Calculated density and mean nearest-neighbour distance for crystals of two elements

This table covers density and mean nearest-neighbour distance for 10 crystals of two elements. The numbers come from calculations. They were run in UPET 0.3.1 with PET-OMAD-S.

```
crystal     structure  density (g/cm³)  mean nearest-neighbour distance (Å)
PdRu            P-6m2            12.37                               2.6503
AlAg3      Cu3Au type             8.98                               2.8409
ZrAs2            Pnma             7.16                               2.7105
MgAg2        P6_3/mmc             7.09                               2.8206
ZnTe        NiAs type             6.98                               2.8427
Cu3Se2        P-42_1m             6.90                               2.4194
TiSe             Pnma             6.26                               2.5140
CuSe         P6_3/mmc             6.11                               2.3434
Al2Ni            Cmcm             4.76                               2.5243
Mg2C     antifluorite             2.52                               2.3506
```

The top value of the mean nearest-neighbour distance belongs to ZnTe: 2.8427 Å. The bottom value belongs to CuSe: 2.3434 Å. There is a trend here. Where the mean nearest-neighbour distance is larger, the density is mostly higher as well.

An exception is ZnTe compared with PdRu. Its mean nearest-neighbour distance is larger: 2.8427 Å versus 2.6503 Å. Its density is lower: 6.98 g/cm³ versus 12.37 g/cm³. Al2Ni and Cu3Se2 likewise go against the tendency. The mean nearest-neighbour distance of Al2Ni is 2.5243 Å, and that of Cu3Se2 is 2.4194 Å. The larger mean nearest-neighbour distance belongs to Al2Ni. Even so, Al2Ni has the lower density. Its value is 4.76 g/cm³, compared with 6.90 g/cm³ for Cu3Se2.